For each of 6 crystals of space group P6_3/mcm that contain nitrogen, the table shows the density, formation energy and lattice parameter a. These are calculated values (MACE-MPA-0, MACE).

| crystal | density (g/cm³) | formation energy (eV/atom) | a (Å) |
|---|---|---|---|
| W5N6 | 14.675 | -0.27 | 4.97 |
| Ba6GaN5 | 5.245 | -0.45 | 7.10 |
| Sr6GaN5 | 4.330 | -0.64 | 6.72 |
| Ca6GaN5 | 3.004 | -0.85 | 6.31 |
| Nb5N6 | 7.324 | -1.09 | 5.23 |
| Ta5N6 | 13.329 | -1.21 | 5.24 |

As a rule, a higher density comes with a smaller lattice parameter a here, with some exceptions. Ba6GaN5 and Ca6GaN5 go against this. Ba6GaN5 has the higher density (5.245 g/cm³ against 3.004 g/cm³), yet its lattice parameter a is larger (7.10 Å against 6.31 Å). The largest lattice parameter a belongs to Ba6GaN5 (7.10 Å), the smallest lattice parameter a to W5N6 (4.97 Å).